Computed effective electron mass, minimum optical phonon frequency and maximum zone-centre phonon frequency without LO shift of selected crystals of three elements

For 8 crystals of three elements, effective electron mass, minimum optical phonon frequency and maximum zone-centre phonon frequency without LO shift were computed at the PBE+D3(BJ) level using ABINIT 10.8.3 and are summarized in the table.

| crystal | electron mass (mₑ) | min. optical phonon at Γ (cm⁻¹) | max. phonon at Γ, no LO shift (cm⁻¹) |
|---|---|---|---|
| LiHO (P4/nmm) | 0.7 | 288.3 | 3768.86 |
| SiCO4 (Cmmm) | 0.5 | -724.4 | 994.57 |
| BeBrCl (Pbam) | 0.5 | 26.6 | 653.25 |
| ZnSn3O4 (I4mm) | 0.3 | 79.5 | 551.79 |
| CdSnS2 (R3m) | 0.6 | 35.3 | 297.27 |
| Ga2TeSe (P3m1) | 0.1 | 26.1 | 288.77 |
| In2SeS (P-3m1) | 0.1 | 32.3 | 281.21 |
| In2SeS (P-6m2) | 0.1 | 31.1 | 267.09 |

- Crystals that contain selenium (3 in total) show a mean effective electron mass of 0.1 mₑ, compared with 0.5 mₑ for the others.
- The data show a general trend of maximum zone-centre phonon frequency without LO shift rising with effective electron mass.
- Compared with SiCO4, CdSnS2 has a larger effective electron mass (0.6 mₑ against 0.5 mₑ), while its maximum zone-centre phonon frequency without LO shift is lower (297.27 cm⁻¹ against 994.57 cm⁻¹).

The phonon frequencies are tabulated with imaginary values shown as negative. A negative frequency therefore indicates that the structure is unstable in this form.